### Table of volume per atom and density for crystals that contain barium

Listed here are 7 crystals that contain barium with their volume per atom and density. These are calculated values, obtained with PET-OMAD-S in UPET 0.3.1, not measurements. The mean atomic mass needs no calculation of this kind, since it is fixed by the formula of each crystal.

```
crystal     structure  volume per atom (Å³)  mean atomic mass (u)  density (g/cm³)
BaPbO3         I4/mcm                15.761                  78.5            8.271
BaSrHfSnO6      F-43m                13.854                  61.8            7.409
BaW2O6          P-31m                15.166                  66.8            7.311
Ba2CuO3          Immm                16.692                  64.4            6.403
Ba3In2O5F2     I4/mmm                16.566                  63.3            6.345
BaZrSe3          Pnma                26.593                  93.1            5.813
BaO          P4_2/mnm                26.775                  76.7            4.755
```

The largest volume per atom in the table belongs to BaO (26.775 Å³). The smallest volume per atom belongs to BaSrHfSnO6 (13.854 Å³). The volume per atom and the density tend to run in opposite directions here. Where the volume per atom is larger, the density is mostly lower.

One exception is BaPbO3. Its volume per atom is larger than that of BaSrHfSnO6 (15.761 Å³ against 13.854 Å³), yet its density is higher (8.271 g/cm³ against 7.409 g/cm³). BaPbO3 is denser than BaSrHfSnO6 even though it has the larger volume per atom. The reason is that its atoms are heavier on average, 78.5 u against 61.8 u, and density is the mean atomic mass divided by the volume per atom.